Using GPAW 26.7.0 with PBE, we calculated the mean nearest-neighbour distance and density of 21 crystals of space group Im-3m. The table summarises these values. The mean atomic mass is not a calculated result. It follows directly from the chemical formula. As a rule, PBE overestimates volumes a little, so the resulting densities are a little too low.

| crystal | mean nearest-neighbour distance (Å) | mean atomic mass (u) | density (g/cm³) |
|---|---|---|---|
| Sc4Al3Cu | 2.9134 | 40.5 | 3.536 |
| Al4NiCu3 | 2.5658 | 44.7 | 5.703 |
| AgS3 | 2.6001 | 51.0 | 4.819 |
| RbK3Cd4Cl12 | 2.8398 | 53.9 | 3.095 |
| TeS3 | 2.7565 | 55.9 | 4.435 |
| Fe5Ni3 | 2.4765 | 56.9 | 8.083 |
| Zn4Cr3Cu | 2.6336 | 60.1 | 7.101 |
| Mn3Zn4Cu | 2.6018 | 61.2 | 7.500 |
| CrGa4 | 2.4546 | 66.2 | 6.033 |
| Ga4Co | 2.4154 | 67.6 | 6.464 |
| Mg3ScAg4 | 2.9179 | 68.7 | 5.962 |
| Mg4Ag3Au | 2.8778 | 77.2 | 6.989 |
| Pt3Si7 | 2.4920 | 78.2 | 8.018 |
| ScZn3Ag4 | 2.8230 | 84.1 | 8.061 |
| AgSe3 | 2.7844 | 86.2 | 6.630 |
| NbMo7 | 2.7489 | 95.6 | 9.924 |
| ScCd3Ag4 | 2.9446 | 101.7 | 8.594 |
| NbIn7 | 3.1550 | 112.1 | 7.698 |
| AgTe3 | 3.0627 | 122.7 | 7.090 |
| NbW7 | 2.7662 | 172.5 | 17.576 |
| RuW7 | 2.7419 | 173.5 | 18.156 |

The highest density in the table belongs to RuW7 (18.156 g/cm³). The lowest density belongs to RbK3Cd4Cl12 (3.095 g/cm³). There is a general tendency for the density to be higher in crystals whose mean atomic mass is higher.

Compare AgSe3 with Fe5Ni3. Although the mean atomic mass of AgSe3 (86.2 u) is higher than that of Fe5Ni3 (56.9 u), the density of AgSe3 (6.630 g/cm³) is lower than that of Fe5Ni3 (8.083 g/cm³). Why is AgSe3 less dense than Fe5Ni3 when its atoms are heavier? Density is the mean atomic mass over the volume per atom, and the volume per atom of AgSe3 is 21.6 Å³, against 11.7 Å³ for Fe5Ni3. The larger volume fully accounts for the lower density. We see the same kind of departure when comparing AgTe3 with ScZn3Ag4. Here AgTe3 has the higher mean atomic mass, 122.7 u as opposed to 84.1 u, and yet its density (7.090 g/cm³) is lower than that of ScZn3Ag4 (8.061 g/cm³). At first sight it may seem odd that AgTe3 is less dense than ScZn3Ag4 although its atoms are heavier. The explanation is that they take up more room, with a volume per atom of 28.7 Å³ against 17.3 Å³. Since density is mean atomic mass divided by volume per atom, this is the whole reason. For AgS3 4.819 g/cm³, AgSe3 6.630 g/cm³, AgTe3 7.090 g/cm³, which differ only in one element from the same group, the density increases from each crystal to the next. The mean density is 11.733 g/cm³ among the 3 crystals that contain niobium and 7.015 g/cm³ among the rest.